The table below lists the minimum direct gap and density of 8 crystals that contain selenium, all calculated with PBE+D3(BJ) in VASP 6.6.1.

```
crystal            minimum direct gap (eV)  density (g/cm³)
InCuP2Se6 (P-31c)                      0.2            5.216
Ga4TeSe3 (P2/m)                        0.6            5.152
ZnSe2 (Pa-3)                           0.9            6.029
Hf5Se4S6 (P-3m1)                       1.3            6.863
Zn2SeS (Pmn2_1)                        1.6            4.770
Zn2SeS (P-4m2)                         1.6            4.778
Mg3H4Se5 (P-3m1)                       2.5            3.622
Mg2SeS (R3m)                           2.8            2.767
```

The largest minimum direct gap in the table belongs to Mg2SeS (2.8 eV), the smallest to InCuP2Se6 (0.2 eV). There is a general tendency in the table for the density to be lower when the minimum direct gap is larger. Hf5Se4S6 and InCuP2Se6 go against this trend. Hf5Se4S6 has the larger minimum direct gap of the two (1.3 eV against 0.2 eV), yet its density, 6.863 g/cm³, is higher than that of InCuP2Se6, 5.216 g/cm³.